**Computed values of electron affinity and band gap, films that contain sulfur**

We ran PBE calculations in VASP for 11 films that contain sulfur. The table gives the resulting electron affinity and band gap for each of them. For the geometry, we used structures that had already been relaxed with PBEsol.

| crystal | crystal structure | film | electron affinity (eV) | band gap (eV) |
|---|---|---|---|---|
| HfSO(001) | P2_13 | 11.3 Å | 2.921 | 2.1 |
| HgS(10-10) | P6_3mc | 3.6 Å | 4.199 | 0.8 |
| InAgS2(110) | I-42d | 8.2 Å | 4.542 | 1.3 |
| SnPbSeS(11-20) | R3m | 6.3 Å | 3.887 | 0.3 |
| Pb5Te2Se2S(010) | R3m | 6.6 Å | 3.968 | 0.5 |
| ZnSiS3(010) | Cc | 5.6 Å | 4.617 | 1.7 |
| LiGaS2(11-20) | P3m1 | 15.2 Å | 4.345 | 1.4 |
| Ge3Sn3Te3SeS2(010) | Cm | 18.6 Å | 4.004 | 0.5 |
| InTlS2(11-20) | R-3m | 7.7 Å | 4.430 | 1.1 |
| Zn2Cd3Se2S3(11-20) | R3m | 6.1 Å | 3.919 | 1.8 |
| Zn2SO(110) | P4/mmm | 9.5 Å | 4.766 | 0.6 |

Of all crystals here, HfSO(001) comes out with the smallest electron affinity, 2.921 eV. At the other end is Zn2SO(110), with 4.766 eV. There is no clear connection between the electron affinity and the band gap of these crystals.